**Calculated effective hole mass and formation energy of crystals of four elements**

For this part of the work we calculated the effective hole mass and formation energy of 19 crystals of four elements, using PBE as implemented in Quantum ESPRESSO 7.5, and the results are collected in the table below.

| crystal | structure | hole mass (mₑ) | formation energy (eV/atom) |
|---|---|---|---|
| ZnCd2TeSe2 | P3m1 | 0.151 | −0.571 |
| B3BiSbAs | P3m1 | 0.185 | 0.478 |
| AlGaBAs3 | C222_1 | 0.188 | −0.180 |
| Li4Zn4AsP3 | P-43m | 0.196 | −0.552 |
| Al2Ga4As3P3 | P3m1 | 0.198 | −0.426 |
| MgZnCd2Te4 | I-4 | 0.223 | −0.554 |
| Al2GaIn2P5 | Cm | 0.246 | −0.422 |
| MgZnCd2O4 | Pm | 0.422 | −1.487 |
| HfTiPb2O6 | Fm-3m | 0.478 | −2.407 |
| NbAlPb2O6 | Amm2 | 0.568 | −2.106 |
| Al2Ga5InN8 | Cm | 0.587 | −0.591 |
| CaZrAl2O6 | P4/mmm | 0.789 | −2.889 |
| LaLu2YO6 | R32 | 0.848 | −3.477 |
| Al6AsPN4 | Cm | 0.978 | −0.957 |
| LaLuAl2O6 | I-42m | 1.055 | −3.249 |
| La3Ge2N3O4 | I-4m2 | 1.118 | −1.742 |
| Na2Li2Se3S | P3m1 | 1.306 | −0.824 |
| Ba3AlPO7 | P6_3mc | 1.390 | −2.759 |
| Sr2WMoO8 | I-4 | 2.704 | −2.619 |

The highest formation energy in the table belongs to B3BiSbAs (0.478 eV/atom), and the lowest to LaLu2YO6 (−3.477 eV/atom). As the effective hole mass becomes larger, the formation energy generally becomes lower, though a few crystals may depart from this pattern. The comparison between Na2Li2Se3S and HfTiPb2O6 runs the other way. Although the effective hole mass of Na2Li2Se3S is larger, at 1.306 mₑ against 0.478 mₑ, its formation energy is higher, at −0.824 eV/atom against −2.407 eV/atom.